This table holds calculated values of the density, maximum zone-centre phonon frequency without LO shift and formation energy for 6 crystals that contain copper. The calculations were done in SIESTA at the PBEsol level.

```
crystal           density (g/cm³)  max. phonon at Γ, no LO shift (cm⁻¹)  formation energy (eV/atom)
HfCu2P2 (P-3m1)             8.154                                 364.7                      -0.618
Al3Cu4 (I4/mmm)             6.266                                 374.0                      -0.188
YCu5 (P6/mmm)               7.935                                 311.6                      -0.187
RbKCuBr4 (I-4m2)            3.384                                 228.9                      -1.208
CuAg2Sn (Pmn2_1)            9.744                                 189.1                       0.023
CuAg3Sn4 (P-3m1)            8.297                                 227.4                       0.037
```

Crystals with a higher formation energy mostly have a higher density as well, although this is a tendency rather than a strict rule. Compare Al3Cu4 with HfCu2P2. Although the formation energy of Al3Cu4 (-0.188 eV/atom) is higher than that of HfCu2P2 (-0.618 eV/atom), the density of Al3Cu4 (6.266 g/cm³) is lower than that of HfCu2P2 (8.154 g/cm³).